For 16 crystals that contain zirconium, the table gives the densities of states near the Fermi level as calculated with revPBE in GPAW 26.7.0. The crystal structures used here are relaxed beforehand with PBEsol. We take the mean atomic mass from the formula, not from the calculations.

```
crystal     structure  mean atomic mass (u)  DOS within 0.2 eV of the Fermi level (states/eV per atom)
ZrSiO          P4/nmm                 45.10                                                      0.202
ZrHfSiGe           Pm                 92.61                                                      0.215
ZrWTe8           P422                129.59                                                      0.272
ZrNiSi2        Pmn2_1                 51.52                                                      0.282
ZrNbPb2O6         R3m                 69.45                                                      0.337
ZrHf2TiN4        P2/m                 69.01                                                      0.354
ZrNb4N5          Immm                 53.29                                                      0.363
ZrHf2MoN4        P3m1                 75.02                                                      0.387
Zr2TiTaSi4         Pm                 65.45                                                      0.426
ZrTaSiGe           Pm                 93.22                                                      0.472
BaZrIn6        P4/mmm                114.68                                                      0.484
ZrTi3Si4         Pmm2                 43.40                                                      0.488
ZrVCN            P3m1                 42.05                                                      0.634
ZrRuAs          P-62m                 89.07                                                      0.641
Zr3Hg           Pm-3n                118.57                                                      0.732
Zr3Sn           Pm-3n                 98.10                                                      1.403
```

Across the table, density of states near the Fermi level and mean atomic mass vary without a clear pattern between them. Zr3Sn shows the highest density of states near the Fermi level in the table, at 1.403 states/eV per atom, while ZrSiO has the lowest, at 0.202 states/eV per atom.